Maximum shift of a host atom, outward shift of the neighbours and defect formation energy for a set of point defects in crystals that contain silicon

Below are 12 point defects in crystals that contain silicon with their maximum shift of a host atom, outward shift of the neighbours and defect formation energy. The values come from PET-OMAD-S+D3(BJ) calculations run in UPET.

| crystal | crystal structure | defect | max. shift of a host atom (Å) | mean outward shift of neighbours (Å) | defect formation energy (eV) |
|---|---|---|---|---|---|
| SiC | zinc blende | Si vacancy, cell of 53 atoms | 0.127 | 0.127 | 8.004 |
| Si4GeC5 | R3m | Si vacancy (site 3 of 4), cell of 39 atoms | 0.226 | 0.163 | 7.985 |
| Si7SnC8 | Cm | Si vacancy (site 5 of 7), cell of 31 atoms | 0.762 | 0.371 | 7.630 |
| MoSi2 | P6_222 | Mo vacancy, cell of 26 atoms | 0.115 | -0.065 | 3.708 |
| Si5SnC6 | Cm | C vacancy (site 5 of 6), cell of 23 atoms | 0.086 | 0.070 | 3.674 |
| W2MoSi6 | C222 | Mo vacancy, cell of 35 atoms | 0.106 | -0.076 | 3.529 |
| HfPtSi | half-Heusler | Pt vacancy, cell of 23 atoms | 0.301 | -0.131 | 2.885 |
| Si3Ge4Sn3 | R3m | Ge vacancy (next to 3 Ge and 1 Sn), cell of 29 atoms | 0.829 | -0.377 | 1.973 |
| RuSi | P2_13 | Ru vacancy, cell of 31 atoms | 0.168 | -0.064 | 1.649 |
| IrSi | P2_13 | Ir-on-Si antisite, cell of 32 atoms | 0.184 | 0.030 | 1.341 |
| SiO2 | P1 | O vacancy (site 6 of 8), cell of 23 atoms | 0.289 | -0.184 | 1.067 |
| ZrSi3Ge2N8 | Cc | Si-on-Ge antisite (site 1 of 2), cell of 28 atoms | 0.099 | -0.079 | -2.186 |

The maximum shift of a host atom does not follow the outward shift of the neighbours in any consistent way here. The Ge vacancy in Si3Ge4Sn3 has the largest maximum shift of a host atom in the table, 0.829 Å. The smallest maximum shift of a host atom belongs to the C vacancy in Si5SnC6, at 0.086 Å.